Using GPAW with PBEsol+SOC, we calculated the minimum direct gap, effective hole mass and effective electron mass of 7 crystals that contain magnesium. The results are tabulated here. Before the present calculations, each structure was relaxed with PBEsol. Unlike the other columns, the mean atomic mass comes from the formula alone.

```
crystal     structure  mean atomic mass (u)  minimum direct gap (eV)  hole mass (mₑ)  electron mass (mₑ)
MgO         rock salt                    20                    4.664             1.0                0.34
MgS         rock salt                    28                    3.680             0.5                0.34
Mg2SeS           P3m1                    40                    2.618             0.6                0.22
MgSe        rock salt                    52                    2.381             0.3                0.28
MgScSe2I        I-4m2                    71                    1.681             1.1                0.58
MgCd3Se2S2       Cmm2                    73                    1.092             0.3                0.12
CsKMgTe2        P-4m2                    90                    1.381             1.0                0.24
```

A larger minimum direct gap mostly goes with a lower mean atomic mass, though not in every case. Compared with MgCd3Se2S2, CsKMgTe2 has a larger minimum direct gap (1.381 eV versus 1.092 eV) and yet a higher mean atomic mass (90 u versus 73 u). Minimum direct gap decreases monotonically along MgO 4.664 eV, MgS 3.680 eV, MgSe 2.381 eV, where a single element moves down its group.